**The work function and surface energy of films that contain palladium**

For 8 films that contain palladium, the work function and surface energy were calculated with PBE using CP2K 2026.2, and the results are given in the following table.

<table>
<tr><th>crystal</th><th>crystal structure</th><th>film</th><th>work function (eV)</th><th>surface energy (J/m²)</th></tr>
<tr><td>K2PdAs2(100)</td><td>Cmcm</td><td>9.9 Å</td><td>2.88</td><td>0.3</td></tr>
<tr><td>ZnAl4Pd(100)</td><td>I422</td><td>6.2 Å</td><td>4.24</td><td>1.0</td></tr>
<tr><td>LaPd3(111)</td><td>Cu3Au type</td><td>7.3 Å</td><td>3.58</td><td>1.1</td></tr>
<tr><td>ZnPd3(0001)</td><td>P6_3/mmc</td><td>6.8 Å</td><td>4.97</td><td>1.2</td></tr>
<tr><td>AuPd(11-20)</td><td>R-3m</td><td>5.7 Å</td><td>5.12</td><td>1.3</td></tr>
<tr><td>Pd2SiGe(010)</td><td>Pmc2_1</td><td>12.6 Å</td><td>4.33</td><td>1.4</td></tr>
<tr><td>NiPdSi2(001)</td><td>P2_1/m</td><td>5.9 Å</td><td>4.49</td><td>1.7</td></tr>
<tr><td>Pd2Ir(010)</td><td>Cmmm</td><td>17.4 Å</td><td>5.32</td><td>2.4</td></tr>
</table>

The surface energy and the work function generally rose together: a higher surface energy mostly went with a larger work function. One exception was Pd2SiGe(010), whose surface energy of 1.4 J/m² was higher than the 1.2 J/m² of ZnPd3(0001), while its work function, 4.33 eV, was smaller than that of ZnPd3(0001), 4.97 eV. The tendency was likewise broken by NiPdSi2(001) relative to AuPd(11-20). With 1.7 J/m², the surface energy of NiPdSi2(001) was higher than the 1.3 J/m² of AuPd(11-20), whereas the work function of NiPdSi2(001) was smaller, at 4.49 eV compared with 5.12 eV. The work function ranged from 2.88 eV for K2PdAs2(100) to 5.32 eV for Pd2Ir(010).